## Crystals of space group I4/mmm: density of states near the Fermi level and Debye temperature

This entry collects the density of states near the Fermi level and Debye temperature of 9 crystals of space group I4/mmm. The values are results of PBEsol calculations performed with the unnamed code.

| crystal | DOS within 0.2 eV of the Fermi level (states/eV per atom) | elastic Debye temperature (K) |
|---|---|---|
| YSc2BN4 | 0.03 | 677.2 |
| Sc2GaC2 | 0.41 | 625.2 |
| HfTa3C4 | 0.28 | 581.9 |
| Hf2TiMoN4 | 0.56 | 567.3 |
| TaGa3 | 0.19 | 382.0 |
| ReGe2 | 0.52 | 376.1 |
| Ti2GaCu | 1.08 | 349.6 |
| ThOs2Ge2 | 0.56 | 302.5 |
| CoGe2 | 0.58 | 272.6 |

Taken as a whole, the table shows a lower density of states near the Fermi level for crystals whose Debye temperature is higher. Compare Sc2GaC2 and TaGa3: the Debye temperature is higher for Sc2GaC2 (625.2 K against 382.0 K), whereas the density of states near the Fermi level of Sc2GaC2 is higher (0.41 states/eV per atom against 0.19 states/eV per atom). This does not follow the tendency. The values of density of states near the Fermi level lie between 0.03 states/eV per atom, found for YSc2BN4, and 1.08 states/eV per atom, found for Ti2GaCu.